The band gaps given here for 12 crystals of two elements were calculated, with PBE0 as the method and the unnamed code as the code. The geometries used here come from an earlier relaxation with PBE. No calculation was needed for the mean atomic mass, which is given by the formula.

```json
[
  {"crystal": "HgTe", "structure": "P3_221", "mean atomic mass (u)": 164, "band gap (eV)": 1.715},
  {"crystal": "HgS", "structure": "P6_3mc", "mean atomic mass (u)": 116, "band gap (eV)": 0.894},
  {"crystal": "CdS", "structure": "P6_3mc", "mean atomic mass (u)": 72, "band gap (eV)": 2.709},
  {"crystal": "MnSe", "structure": "rock salt", "mean atomic mass (u)": 67, "band gap (eV)": 3.217},
  {"crystal": "La2O3", "structure": "Ia-3", "mean atomic mass (u)": 65, "band gap (eV)": 5.641},
  {"crystal": "La2O3", "structure": "P-3m1", "mean atomic mass (u)": 65, "band gap (eV)": 6.096},
  {"crystal": "MnO", "structure": "R-3m", "mean atomic mass (u)": 35, "band gap (eV)": 3.623},
  {"crystal": "NaCl", "structure": "rock salt", "mean atomic mass (u)": 29, "band gap (eV)": 7.085},
  {"crystal": "MgS", "structure": "P6_3mc", "mean atomic mass (u)": 28, "band gap (eV)": 5.111},
  {"crystal": "TiO2", "structure": "rutile", "mean atomic mass (u)": 27, "band gap (eV)": 4.086},
  {"crystal": "LiCl", "structure": "rock salt", "mean atomic mass (u)": 21, "band gap (eV)": 8.369},
  {"crystal": "Si3N4", "structure": "P31c", "mean atomic mass (u)": 20, "band gap (eV)": 6.831}
]
```

In most cases, the crystal with the higher mean atomic mass has the smaller band gap. Against the tendency, the band gap of La2O3 (P-3m1) is larger than that of TiO2 (6.096 eV against 4.086 eV), even though La2O3 (P-3m1) has the higher mean atomic mass (65 u against 27 u).